The table below lists the maximum shift of a host atom and outward shift of the neighbours of 8 point defects in crystals that contain carbon, all calculated with PET-OMat-S in UPET.

| crystal | crystal structure | defect | max. shift of a host atom (Å) | mean outward shift of neighbours (Å) |
|---|---|---|---|---|
| Nb3CN2 | P-6m2 | C-on-N antisite, cell of 24 atoms | 0.01 | 0.000 |
| Hf2TiWC4 | C2/m | Ti-on-Hf antisite, cell of 32 atoms | 0.05 | -0.044 |
| TaNbC2 | P2/m | Nb vacancy (site 2 of 2), cell of 23 atoms | 0.06 | 0.021 |
| TaSiC2 | P6_3mc | Ta-on-Si antisite, cell of 32 atoms | 0.14 | 0.137 |
| Sc4CCl4O | – | C-on-Cl antisite (site 1 of 2), sheet, cell of 20 atoms | 0.18 | -0.130 |
| NiCO3 | R-3c | Ni vacancy, cell of 29 atoms | 0.18 | 0.119 |
| Si5Ge2C3 | R3m | C-on-Si antisite (site 5 of 5), cell of 30 atoms | 0.24 | -0.213 |
| SiC4 | R-3m | C vacancy (site 4 of 4), cell of 69 atoms | 0.31 | 0.283 |

Of the crystals listed, the C vacancy in SiC4 has the largest outward shift of the neighbours, 0.283 Å, and the C-on-Si antisite in Si5Ge2C3 the smallest, -0.213 Å. Knowing the maximum shift of a host atom of a crystal in this table tells us little about its outward shift of the neighbours.